### Calculated formation energy, effective hole mass and volume per atom for crystals of three elements

The table below lists the formation energy, effective hole mass and volume per atom of 13 crystals of three elements, all calculated with r2SCAN in VASP.

```
crystal      structure  formation energy (eV/atom)  hole mass (mₑ)  volume per atom (Å³)
WMoO6             P2_1                       -2.21           1.650                  13.7
TiSi3O8           P3m1                       -3.06           1.483                  18.6
NaAgSe          I4/mmm                       -0.66           0.963                  31.3
Tl3AsS3            R3m                       -0.40           0.888                  27.6
Sn4Se3S5           R3m                       -0.46           0.717                  25.0
GaTl3S4           I422                       -0.20           0.513                  25.5
CsMgBi          P4/nmm                       -0.63           0.447                  38.6
Cd3Se2S         Cmc2_1                       -0.76           0.315                  27.7
HfIrSb    half-Heusler                       -1.07           0.286                  20.8
B5Sb2P3            R3m                        0.00           0.260                  14.2
Zn5Te4Se           R3m                       -0.61           0.245                  27.4
Cd3Te2S             Cm                       -0.61           0.229                  31.7
AlIn5P6             Cm                       -0.43           0.228                  24.8
```

No crystal here exceeds CsMgBi in volume per atom, which reaches 38.6 Å³, and none falls below WMoO6, at 13.7 Å³. In this table, the effective hole mass and the volume per atom show no clear relation to each other.